**Values of band gaps in crystals with the wurtzite structure**

Using FLEUR MaX-R8.1 and LDA, we obtained the band gaps of 11 crystals with the wurtzite structure, listed in the table that follows. All structures were taken from an earlier relaxation with PBEsol. The mean atomic mass in the table is not a calculated quantity. It follows directly from the chemical formula.

| crystal | band gap (eV) | mean atomic mass (u) |
|---|---|---|
| InAs | 0.00 | 95 |
| MgO | 3.38 | 20 |
| GaN | 1.95 | 42 |
| ZnTe | 1.12 | 96 |
| HfN | 0.00 | 96 |
| LiCl | 5.56 | 21 |
| MgSe | 2.40 | 52 |
| WN | 0.00 | 99 |
| WP | 0.00 | 107 |
| WAs | 0.00 | 129 |
| SnC | 1.00 | 65 |

As a rule, though not a strict one, the band gap decreases as the mean atomic mass increases. The trend does not hold for ZnTe and InAs. Although the mean atomic mass of ZnTe is higher (96 u versus 95 u), its band gap (1.12 eV) is larger than that of InAs (0.00 eV).